Crystals of three elements compared by c-axis product of resistivity and mean free path, elastic constant C12, elastic constant C33 and Grüneisen parameter

This entry covers 6 crystals of three elements. Their c-axis product of resistivity and mean free path, elastic constant C12, elastic constant C33 and Grüneisen parameter were calculated with PBEsol, using VASP.

```
crystal  structure  c-axis product of resistivity and mean free path (×10⁻¹⁶ Ω m²)  C12 (GPa)  C33 (GPa)  Grüneisen parameter at 300 K
Hf2TiN3     I4/mmm                                                          17.479      226.1      581.8                          1.70
ZrTa2C3     I4/mmm                                                           8.832      221.4      702.0                          2.00
TaNbMo2     P4/mmm                                                           6.626      159.7      416.0                          1.65
TaSiC2        P3m1                                                          11.650      125.4      393.2                          0.59
TaSiC2       P-4m2                                                          14.550       95.0      340.1                          0.56
BaFe2P2     I4/mmm                                                          27.426       68.7      118.7                          1.19
```

The largest Grüneisen parameter here is 2.00, for ZrTa2C3. The smallest is 0.56, for TaSiC2 (P-4m2). Crystals with a larger Grüneisen parameter mostly have a higher elastic constant C33 as well. The tendency has exceptions. BaFe2P2 and TaSiC2 (P3m1) do not fit the tendency. The Grüneisen parameter is 1.19 for BaFe2P2 and 0.59 for TaSiC2 (P3m1). The elastic constant C33 is 118.7 GPa for BaFe2P2 and 393.2 GPa for TaSiC2 (P3m1), so the elastic constant C33 of BaFe2P2 is lower.